# A table of band gaps for crystals that contain zinc

Below you will find 8 crystals that contain zinc. Their band gaps were calculated with LDA, and SIESTA was the program used. Before these calculations, the crystal structures had been relaxed with r2SCAN+D3(BJ). Keep in mind that the mean atomic mass needs no calculation of this kind, since the formula already fixes it.

| crystal | band gap (eV) | mean atomic mass (u) |
|---|---|---|
| ZnCdBr2Cl2 (Cm) | 3.039 | 68.08 |
| ZnSn3O4 (I4mm) | 1.208 | 60.69 |
| Zn3In2S6 (P3m1) | 0.171 | 56.19 |
| ZnCu2SnO4 (P4mm) | 0.000 | 46.90 |
| TiZnAs2S8 (C2) | 0.260 | 43.30 |
| ZnGa2SiO6 (P-6m2) | 0.000 | 32.89 |
| ZnCdH4O4 (P2/m) | 1.929 | 24.58 |
| ZnH6C2 (P2_1/c) | 4.223 | 10.61 |

Within this table, knowing the band gap of a crystal does not help to predict its mean atomic mass in any clear way.

One caution: a calculation like this cannot show that all of these crystals can be made, and some of them exist only on paper.